# Calculated Fermi velocity and density of states near the Fermi level of elemental crystals

This section reports the Fermi velocity and density of states near the Fermi level of 9 elemental crystals. The values were calculated with FLEUR MaX-R8.1, using WC+SOC. These calculations start from structures relaxed with a different method, PBEsol.

| crystal | structure | mean Fermi velocity (×10⁵ m/s) | DOS within 0.2 eV of the Fermi level (states/eV per atom) |
|---|---|---|---|
| Pd | P6_3/mmc | 2.359 | 2.1 |
| Pt | hcp | 3.589 | 1.6 |
| Ta | bcc | 5.924 | 1.4 |
| Ru | hcp | 6.525 | 0.8 |
| Au | fcc | 12.791 | 0.3 |
| In | P6_3/mmc | 13.029 | 0.4 |
| Al | P6_3/mmc | 13.051 | 0.4 |
| Au | I4/mmm | 13.074 | 0.3 |
| Sb | Pm-3m | 15.483 | 0.5 |

In general, the density of states near the Fermi level is lower where the Fermi velocity is higher. This does not hold for Sb compared with Au (fcc). With a higher Fermi velocity, 15.483 ×10⁵ m/s versus 12.791 ×10⁵ m/s, Sb nonetheless has a higher density of states near the Fermi level, 0.5 states/eV per atom versus 0.3 states/eV per atom.